Crystals of space group P-3m1 that contain selenium: band gap and static permittivity

Using PBEsol in Quantum ESPRESSO 7.5, the band gap and static permittivity were calculated for 9 crystals of space group P-3m1 that contain selenium, and these values make up the table below.

| crystal | band gap (eV) | static relative permittivity |
|---|---|---|
| Ba3SeS2 | 1.90 | 14.3 |
| Y2SeO2 | 2.04 | 14.0 |
| KAu3Se2 | 0.82 | 13.7 |
| La2SeO2 | 2.35 | 16.2 |
| Ca3SeS2 | 1.93 | 11.8 |
| Sr3SeS2 | 2.11 | 11.5 |
| RbAu3Se2 | 1.08 | 11.1 |
| SrCa2Se3 | 1.90 | 11.9 |
| Sr2CaSe3 | 1.96 | 11.7 |

Of all the crystals in the table, La2SeO2 has the largest band gap at 2.35 eV, while KAu3Se2 has the smallest band gap at 0.82 eV. For these crystals, the static permittivity and the band gap vary without any clear connection to each other. Moving down the group in Ca3SeS2 1.93 eV, Sr3SeS2 2.11 eV, Ba3SeS2 1.90 eV, where only one element is varied, the band gap does not follow a consistent direction.